The following table holds calculated values. It gives the elastic constant C44, elastic constant C11 and Debye temperature for 13 crystals that contain oxygen. The calculations used SevenNet-l3i5+D3(BJ) in SevenNet.

| crystal | structure | C44 (GPa) | C11 (GPa) | elastic Debye temperature (K) |
|---|---|---|---|---|
| KNaTa2O6 | P4/mmm | 74 | 433.82 | 565.2 |
| Y2Al3GaIn2O12 | R3 | 73 | 312.56 | 545.9 |
| LaYScAlO6 | R3 | 52 | 280.42 | 506.6 |
| LaY2AlO6 | R3 | 52 | 281.77 | 476.8 |
| LiTaO3 | R3c | 70 | 217.35 | 472.5 |
| TaAlPb2O6 | P4/mmm | 99 | 330.62 | 460.3 |
| Ba2TiPbO6 | Fm-3m | 81 | 245.24 | 452.0 |
| TiSiO4 | F-43m | 31 | 126.88 | 435.4 |
| Sr3TaGa3Si2O14 | P321 | 49 | 146.71 | 420.9 |
| KCdHCO3 | P-6m2 | 13 | 80.65 | 284.1 |
| Na2InH4IO4 | P4/nmm | 21 | 40.94 | 262.9 |
| Ba3Ta2O8 | R-3m | 20 | 90.66 | 250.1 |
| ScBiO4 | I-4 | 7 | 19.94 | 151.8 |

The table shows a tendency. The Debye temperature mostly grows with the elastic constant C11. Compare TaAlPb2O6 with LaYScAlO6. The elastic constant C11 is higher for TaAlPb2O6 (330.62 GPa against 280.42 GPa). The Debye temperature is lower for TaAlPb2O6 (460.3 K against 506.6 K). This runs against the tendency. The mean Debye temperature is 509.8 K for the 3 crystals that contain yttrium. It is 375.5 K for all other crystals.